The maximum atomic spin moment and gap between filled and empty levels given below for 9 iron-doped crystals were obtained from PBE calculations performed with Quantum ESPRESSO.

```
crystal	crystal structure	defect	max. spin moment of an atom (μB)	gap between filled and empty levels (eV)
GaInN2	P3m1	Fe-doped, cell of 36 atoms	3.44	0.000
MnS	R-3m	Fe-doped, cell of 28 atoms	4.08	0.000
Mg2SiGeO6	R3	Fe-doped, cell of 40 atoms	1.65	0.300
Ga2NiO4	R3m	Fe-doped, cell of 28 atoms	3.30	0.000
Ga2InN3	P6_3mc	Fe-doped, cell of 36 atoms	3.44	0.361
GaAlN2	Pmc2_1	Fe-doped, cell of 32 atoms	3.47	1.223
CrGeTe3	–	Fe-doped, sheet, cell of 30 atoms	3.02	0.352
SnO2	Pa-3	Fe-doped, cell of 24 atoms	1.69	0.068
Ni3TeO6	R3	Fe-doped, cell of 40 atoms	3.45	0.000
```

The values of maximum atomic spin moment span the interval between 1.65 μB, for Fe-doped Mg2SiGeO6, and 4.08 μB, for Fe-doped MnS. The data do not reveal any clear connection between the gap between filled and empty levels and the maximum atomic spin moment. A mean maximum atomic spin moment of 2.52 μB is found for the 4 crystals that contain oxygen, and a mean of 3.49 μB for all others.